**Computed Grüneisen parameter, heat capacity at 300 K, density and formation energy of crystals that contain iridium**

Calculated values (PBEsol, VASP) of the Grüneisen parameter, heat capacity at 300 K, density and formation energy are listed for 9 crystals that contain iridium.

| crystal | structure | Grüneisen parameter at 300 K | isobaric heat capacity at 300 K (J/(K·mol of atoms)) | density (g/cm³) | formation energy (eV/atom) |
|---|---|---|---|---|---|
| Al2CuIr | P-6m2 | 2.01 | 23.60 | 9.3 | -0.365 |
| NbVIr6 | Fm-3m | 2.40 | 24.34 | 19.0 | -0.546 |
| NiIr3 | P-6m2 | 2.35 | 25.08 | 19.8 | 0.076 |
| NiIr3Si8 | Pm-3m | 1.65 | 22.17 | 8.1 | -0.559 |
| ZrZnIr2 | Heusler | 2.03 | 24.16 | 14.6 | -0.641 |
| Ir2P | antifluorite | 2.45 | 23.09 | 16.2 | -0.434 |
| Al2CuIr | P4/mmm | 2.22 | 23.30 | 9.8 | -0.583 |
| Cu3Ir | Cu3Au type | 2.08 | 24.47 | 13.1 | 0.129 |
| Al3Cu2Ir | P4/mmm | 2.21 | 23.54 | 8.5 | -0.443 |

Grüneisen parameter and density mostly rise together: a larger Grüneisen parameter usually means a higher density. This does not hold for Ir2P and NiIr3. The Grüneisen parameter of Ir2P, 2.45, exceeds the 2.35 of NiIr3, but the density of Ir2P is lower: 16.2 g/cm³ against 19.8 g/cm³.